I ran PBEsol calculations in GPAW for 8 crystals that contain tellurium, and the table gives the band gaps that came out of them. The crystal structures used here had already been relaxed with r2SCAN. I did not calculate the mean atomic mass. It comes directly from the chemical formula. I should add that such calculations leave open whether each of these crystals can be made. Some of them exist only on paper.

| crystal | mean atomic mass (u) | band gap (eV) |
|---|---|---|
| MgTe (rock salt) | 76.0 | 0.4 |
| Ga4Te2Se3S (Cm) | 80.3 | 1.7 |
| HfSnTe2Se2 (C2) | 118.4 | 0.3 |
| ZnHgSnTe3 (Cm) | 127.9 | 0.7 |
| HfPdTe4 (P-3m1) | 132.6 | 0.0 |
| PdPtTe4 (P-3m1) | 135.3 | 0.0 |
| Hg2TeS (P4/mmm) | 140.2 | 0.0 |
| AuTe2I (Pmma) | 144.8 | 0.0 |

Crystals with a higher mean atomic mass mostly have a smaller band gap. Ga4Te2Se3S and MgTe go against this: with 80.3 u against 76.0 u, Ga4Te2Se3S has the higher mean atomic mass, while its band gap (1.7 eV) is larger than that of MgTe (0.4 eV).